**Table of density and mean nearest-neighbour distance for crystals of space group P6_3mc that contain selenium**

The table lists density and mean nearest-neighbour distance for 12 crystals of space group P6_3mc that contain selenium. All values are calculated with r2SCAN+rVV10 in VASP 6.6.1.

```
crystal  density (g/cm³)  mean nearest-neighbour distance (Å)
Li2SeS              2.94                               2.4576
SrSnSe3             5.06                               2.7770
TiSe2               5.07                               2.5506
SnSeS               5.13                               2.6309
GeSe                5.32                               2.5477
SnSe                5.70                               2.7341
SnSe2               5.82                               2.7129
MoSeS               6.03                               2.4598
NbTeSe              6.63                               2.6680
MoTeSe              7.27                               2.6023
PbSe                7.43                               2.8048
WSeS                8.43                               2.4531
```

WSeS has the highest density (8.43 g/cm³), and Li2SeS has the lowest density (2.94 g/cm³). No clear link between mean nearest-neighbour distance and density appears here.

Going down the group in GeSe 5.32 g/cm³, SnSe 5.70 g/cm³, PbSe 7.43 g/cm³, density rises at every step. Despite close mean nearest-neighbour distance values of 2.4576 Å and 2.4598 Å, Li2SeS and MoSeS differ clearly in density: 2.94 g/cm³ and 6.03 g/cm³.